**Calculated density and volume per atom of crystals that contain palladium**

The calculations used SG4 as implemented in VASP. They were carried out for 8 crystals that contain palladium. The table gives the resulting density and volume per atom. The mean atomic mass was taken from the formula. The calculations do not affect it.

\begin{tabular}{lrrr}
\hline
crystal & density (g/cm³) & mean atomic mass (u) & volume per atom (Å³) \\
\hline
CoPdO2 (R-3m) & 8.141 & 49.3 & 10.064 \\
AlPd (CsCl type) & 7.864 & 66.7 & 14.084 \\
Ti2Al2Cu2PdPt (P-4m2) & 8.520 & 72.3 & 14.089 \\
AlCuPd2 (Pmmm) & 9.339 & 75.8 & 13.486 \\
AlCuPd2 (Pmma) & 9.366 & 75.8 & 13.447 \\
AlCuPd2 (P4/mmm) & 9.393 & 75.8 & 13.407 \\
CuPd (CsCl type) & 10.852 & 85.0 & 13.003 \\
AgPd (P4/mmm) & 11.479 & 107.1 & 15.499 \\
\hline
\end{tabular}

The largest volume per atom in the table belongs to AgPd, with 15.499 Å³. The smallest belongs to CoPdO2, with 10.064 Å³. The mean atomic mass and the volume per atom show no clear relation in this table.